**Calculated volume per atom, density and minimum direct gap for crystals that contain magnesium**

Calculated values of volume per atom, density and minimum direct gap follow for 8 crystals that contain magnesium. Method: LDA+U. Program: SIESTA 5.4.2. Note on the mass column: it is taken from the formula and was not calculated.

```
crystal    structure  volume per atom (Å³)  density (g/cm³)  minimum direct gap (eV)  mean atomic mass (u)
CaMgC2O6         R-3                  10.2              3.0                      5.3                    18
MgF2          rutile                  10.6              3.2                      6.8                    21
MgO        rock salt                   9.2              3.7                      4.8                    20
Mg2CrMoO8       Amm2                  12.1              3.7                      2.8                    27
MgTiO3           R3c                  10.1              4.0                      3.6                    24
MgNbVO6           Cm                  11.3              4.3                      2.6                    29
MgVSbO6           Cm                  11.4              4.7                      2.1                    33
MgTaVO6           Cm                  11.3              5.8                      2.6                    39
```

In most cases, a higher density goes with a higher mean atomic mass. MgO and MgF2 do not fit. With 3.7 g/cm³ against 3.2 g/cm³, MgO has the higher density. Its mean atomic mass, 20 u, is nonetheless lower than that of MgF2, 21 u. MgF2 has the heavier atoms but is still the less dense of the two. Its atoms take up more room: 10.6 Å³ per atom against 9.2 Å³ for MgO. Density is mean atomic mass over volume per atom, so this accounts for the difference. MgTaVO6 has the highest density in the table, at 5.8 g/cm³. CaMgC2O6 has the lowest, at 3.0 g/cm³.